Table of ionisation energy, minimum direct gap and electron affinity for sheets that contain bromine

Using Quantum ESPRESSO 7.5 and rev-vdW-DF2, the ionisation energy, minimum direct gap and electron affinity were calculated for 10 sheets that contain bromine, as listed in the table below.

| crystal | form | ionisation energy (eV) | minimum direct gap (eV) | electron affinity (eV) |
|---|---|---|---|---|
| InBr | 3 layers | 4.681 | 1.587 | 3.35 |
| Al2InTlBr8 | single layer | 6.241 | 2.378 | 3.86 |
| CdPbBr4 | single layer | 6.961 | 3.280 | 4.13 |
| Cd3Br4Cl2 | single layer | 7.525 | 3.334 | 4.22 |
| CdBr2 | turned 180°, Br over Cd | 7.350 | 2.916 | 4.43 |
| La2GeBr2 | 2 layers | 4.876 | 0.434 | 4.49 |
| PbBr2 | 4 layers | 6.978 | 2.523 | 4.53 |
| InBr3 | 3 layers | 7.303 | 2.540 | 4.88 |
| GaSBr | 2 layers | 6.564 | 1.432 | 5.22 |
| WBr2O2 | single layer | 6.919 | 0.783 | 6.27 |

The largest minimum direct gap belongs to Cd3Br4Cl2, and the smallest to La2GeBr2. Crystals with a higher ionisation energy mostly have a larger minimum direct gap as well.

It does not hold for InBr3 and CdPbBr4. Here the crystal with the higher ionisation energy, InBr3 (7.303 eV against 6.961 eV), is also the one whose minimum direct gap is smaller (2.540 eV against 3.280 eV). The same break in the trend shows up for WBr2O2 and InBr. Although WBr2O2 has the higher ionisation energy of the two (6.919 eV versus 4.681 eV), its minimum direct gap (0.783 eV) is smaller than that of InBr (1.587 eV). For the 3 crystals that contain cadmium, the mean minimum direct gap is 3.177 eV, while the other crystals average 1.668 eV. Although the ionisation energy is almost the same for CdPbBr4 and WBr2O2, at 6.961 eV and 6.919 eV, the minimum direct gap differs clearly: 3.280 eV against 0.783 eV.